**Summary of substitution energy, distance to the site's neighbours and change in volume per atom for point defects in crystals that contain copper**

The following table contains calculated values of the substitution energy, distance to the site's neighbours and change in volume per atom for 9 point defects in crystals that contain copper. The calculations were performed in UPET with PET-MAD-S 1.6.

| crystal | crystal structure | defect | substitution energy (eV) | mean distance to neighbours (Å) | change in volume (%) |
|---|---|---|---|---|---|
| Hf2CuSb3 | P-4m2 | Pt-doped, cell of 24 atoms | -1.33 | 2.86 | 0.2 |
| CuSe2 | Pnnm | In-doped, cell of 24 atoms | -0.74 | 2.75 | 3.9 |
| Al9CuAg2 | P4/mmm | Zn-doped, cell of 48 atoms | 0.03 | 2.81 | -0.2 |
| CuPd | CsCl type | Au-doped, cell of 32 atoms | 0.07 | 2.61 | 0.6 |
| CuAuSn2 | R3 | Ga-doped, cell of 24 atoms | 0.48 | 2.80 | 0.2 |
| CuBiTeO | P4/nmm | P-doped, cell of 32 atoms | 0.52 | 2.35 | -2.3 |
| AlCu | C2/m | Ge-doped, cell of 30 atoms | 0.73 | 2.73 | 0.2 |
| SrCuSb | P6_3/mmc | Sn-doped, cell of 24 atoms | 1.22 | 2.58 | 0.4 |
| InCuSeS | R3m | Sn-doped, cell of 28 atoms | 1.50 | 2.69 | 0.6 |

The distance to the site's neighbours tends to decrease as the substitution energy increases. Crystals whose substitution energy is higher mostly show a smaller distance to the site's neighbours. The tendency is not followed by Sn-doped InCuSeS and P-doped CuBiTeO. Here Sn-doped InCuSeS has the higher substitution energy, 1.50 eV compared with 0.52 eV, while its distance to the site's neighbours of 2.69 Å is larger than the value of 2.35 Å for P-doped CuBiTeO. The distance to the site's neighbours ranges from 2.35 Å for P-doped CuBiTeO to 2.86 Å for Pt-doped Hf2CuSb3. The defects are treated as neutral, and the energies are referenced to the pure elements as the source and sink of atoms.